**Computed values of maximum gap near the Fermi level, distance to the site's neighbours and change in volume per atom for point defects in crystals that contain germanium**

The following values of maximum gap near the Fermi level, distance to the site's neighbours and change in volume per atom were computed for 13 point defects in crystals that contain germanium. All calculations were performed with r2SCAN in VASP.

| crystal | crystal structure | defect | max. gap near the Fermi level (eV) | mean distance to neighbours (Å) | change in volume (%) |
|---|---|---|---|---|---|
| Si3Ge3N8 | C2 | Al-doped, cell of 28 atoms | 3.28 | 1.85 | 1.58 |
| Ge2SiN4 | R3m | Ga-doped, cell of 28 atoms | 2.75 | 1.93 | 2.26 |
| In2Ge2O7 | C2/m | Cl-doped, cell of 33 atoms | 2.34 | 2.20 | 2.89 |
| SiGe3O8 | P2/m | 6.25% Cl | 2.03 | 2.33 | 10.73 |
| CsGeI3 | R3m | 16.7% S | 0.82 | 2.33 | -10.02 |
| Si13Ge | Cm | 3.85% P | 0.63 | 2.34 | -0.93 |
| Si2GeSn | R3m | Ga-doped, cell of 28 atoms | 0.22 | 2.39 | -1.89 |
| Si3Ge | P-4m2 | As-doped, cell of 32 atoms | 0.68 | 2.43 | 0.04 |
| Si5Ge9 | R3m | Al-doped, cell of 42 atoms | 0.38 | 2.44 | 0.20 |
| Si3Ge4Sn | Pmm2 | 6.25% As | 0.29 | 2.55 | 0.15 |
| Si2Ge | Pm | Sb-doped, cell of 24 atoms | 0.56 | 2.59 | 2.11 |
| SiGe | C2/m | 8.33% Sb | 0.68 | 2.60 | 1.89 |
| Ge4Te3Se | Pm | Br-doped, cell of 32 atoms | 0.45 | 2.99 | 0.76 |

At one end of the range lies Al-doped Si3Ge3N8, whose maximum gap near the Fermi level of 3.28 eV is the largest in the table. At the other end lies Ga-doped Si2GeSn, with 0.22 eV. On the whole, a larger distance to the site's neighbours is accompanied by a smaller maximum gap near the Fermi level, though some exceptions occur. The trend does not hold for SiGe with 8.33% Sb and Ga-doped Si2GeSn: although SiGe with 8.33% Sb has the larger distance to the site's neighbours of the two (2.60 Å against 2.39 Å), its maximum gap near the Fermi level of 0.68 eV is larger than the 0.22 eV of Ga-doped Si2GeSn. If SiGe3O8 with 6.25% Cl is compared with Si13Ge with 3.85% P, the values of distance to the site's neighbours, 2.33 Å and 2.34 Å, are seen to be close, while those of maximum gap near the Fermi level, 2.03 eV and 0.63 eV, are not.